### Calculated volume per atom and formation energy of crystals of space group Pmma

To get a feel for how such data can be read, we start from a table of 19 crystals of space group Pmma. Their volume per atom and formation energy were calculated with PET-OMat-S in UPET.

```json
[
  {"crystal": "CrWN2", "volume per atom (Å³)": 9.252, "formation energy (eV/atom)": -0.3831},
  {"crystal": "VWN2", "volume per atom (Å³)": 9.539, "formation energy (eV/atom)": -0.6882},
  {"crystal": "FeCoNi2", "volume per atom (Å³)": 10.976, "formation energy (eV/atom)": -0.0634},
  {"crystal": "CuRh", "volume per atom (Å³)": 13.154, "formation energy (eV/atom)": 0.1171},
  {"crystal": "Al2CoIr", "volume per atom (Å³)": 13.199, "formation energy (eV/atom)": -0.5825},
  {"crystal": "FeRuSi4", "volume per atom (Å³)": 13.575, "formation energy (eV/atom)": -0.3745},
  {"crystal": "CuW", "volume per atom (Å³)": 14.110, "formation energy (eV/atom)": 0.3450},
  {"crystal": "IrMo", "volume per atom (Å³)": 14.957, "formation energy (eV/atom)": -0.3378},
  {"crystal": "NbPdSi2", "volume per atom (Å³)": 15.301, "formation energy (eV/atom)": -0.4191},
  {"crystal": "Pt2SiGe", "volume per atom (Å³)": 15.753, "formation energy (eV/atom)": -0.4690},
  {"crystal": "ZrHfTiAlN", "volume per atom (Å³)": 16.157, "formation energy (eV/atom)": -0.9926},
  {"crystal": "NbPt", "volume per atom (Å³)": 16.579, "formation energy (eV/atom)": -0.6306},
  {"crystal": "LuInCo2", "volume per atom (Å³)": 17.254, "formation energy (eV/atom)": -0.2466},
  {"crystal": "HfTiGe2", "volume per atom (Å³)": 17.598, "formation energy (eV/atom)": -0.4627},
  {"crystal": "Ni3AuSn4", "volume per atom (Å³)": 18.922, "formation energy (eV/atom)": -0.2203},
  {"crystal": "InPd2Sb", "volume per atom (Å³)": 19.522, "formation energy (eV/atom)": -0.3954},
  {"crystal": "CoAuSn2", "volume per atom (Å³)": 20.247, "formation energy (eV/atom)": -0.1126},
  {"crystal": "GeSn", "volume per atom (Å³)": 30.110, "formation energy (eV/atom)": 0.0617},
  {"crystal": "AgHgSI", "volume per atom (Å³)": 30.929, "formation energy (eV/atom)": -0.2643}
]
```

Reading down the column, we find that the volume per atom is largest for AgHgSI, at 30.929 Å³, and smallest for CrWN2, at 9.252 Å³. Sorting the table by formation energy leaves the values of volume per atom in no recognisable order, so the two appear unrelated in this set. It can also help to split the table into groups. The 3 crystals that contain tin have a mean volume per atom of 23.093 Å³, while the rest have a mean of 15.491 Å³.